**Table of bulk modulus and volume per atom for crystals that contain copper**

Listed here are 18 crystals that contain copper with their bulk modulus and volume per atom. These are calculated values, obtained with PBE in the unnamed code, not measurements.

| crystal | bulk modulus (GPa) | volume per atom (Å³) |
|---|---|---|
| LiCuO2 (C2/m) | 79.3 | 9.8 |
| Zn2NiCu (Pmmm) | 129.5 | 12.5 |
| Cu3Pd (Cu3Au type) | 148.7 | 12.9 |
| Cu3HgC (Pm-3m) | 136.4 | 12.9 |
| AlCu6Sn (Pmm2) | 120.1 | 13.6 |
| CoCuSi4 (R-3m) | 134.8 | 13.8 |
| Cu3AgO2 (R-3m) | 66.0 | 14.7 |
| InNiCuAg (P4/mmm) | 111.7 | 15.4 |
| CuAg3O2 (R-3m) | 74.1 | 17.2 |
| YSc3Cu4 (Im-3m) | 82.6 | 18.3 |
| Lu2Ga8Cu (P4/mmm) | 70.1 | 18.3 |
| Sc4Al3Cu (Im-3m) | 78.8 | 19.1 |
| CdCu3SeS3 (Amm2) | 67.3 | 20.2 |
| CuAuSn2 (P-6m2) | 75.3 | 21.5 |
| CuAu3Sn4 (P-3m1) | 74.6 | 22.6 |
| AlInCu2Se4 (I-4) | 58.1 | 23.8 |
| CuSn4 (Ccce) | 51.5 | 24.7 |
| CuAuSn8 (C222) | 51.5 | 25.5 |

Broadly, the bulk modulus moves against the volume per atom: a larger volume per atom mostly goes with a lower bulk modulus. One exception is CoCuSi4. Its volume per atom is larger than that of LiCuO2 (13.8 Å³ against 9.8 Å³), yet its bulk modulus is higher (134.8 GPa against 79.3 GPa).